The table below covers 12 crystals that contain tin. The minimum direct gaps in it were calculated with PBEsol, using the unnamed plane-wave code. Unlike the other values, the mean atomic mass doesn't come from a calculation. The formula fixes it.

| crystal | structure | minimum direct gap (eV) | mean atomic mass (u) |
|---|---|---|---|
| TlSnI3 | Cmcm | 1.5 | 141 |
| SnSe | GeS type | 0.5 | 99 |
| SnSe2 | CdI2 type | 0.7 | 92 |
| Cu2ZnSnSe4 | I-4 | 0.0 | 78 |
| SnPbO3 | cubic perovskite | 2.5 | 75 |
| HfSnO3 | R-3 | 3.2 | 69 |
| BaSnO3 | cubic perovskite | 1.3 | 61 |
| SnTeO3 | R3c | 2.4 | 59 |
| CaSnS3 | R-3 | 1.8 | 51 |
| ZnSnO3 | R-3 | 1.5 | 46 |
| CaSnO3 | R-3 | 3.4 | 41 |
| SnF4 | I4/mmm | 3.5 | 39 |

For minimum direct gap, the two ends are SnF4 at 3.5 eV and Cu2ZnSnSe4 at 0.0 eV. Now compare minimum direct gap with mean atomic mass: crystals with a larger minimum direct gap mostly have a lower mean atomic mass. If you compare HfSnO3 with ZnSnO3, it goes against the trend. HfSnO3 has the larger minimum direct gap (3.2 eV against 1.5 eV), and still its mean atomic mass (69 u) is higher than that of ZnSnO3 (46 u).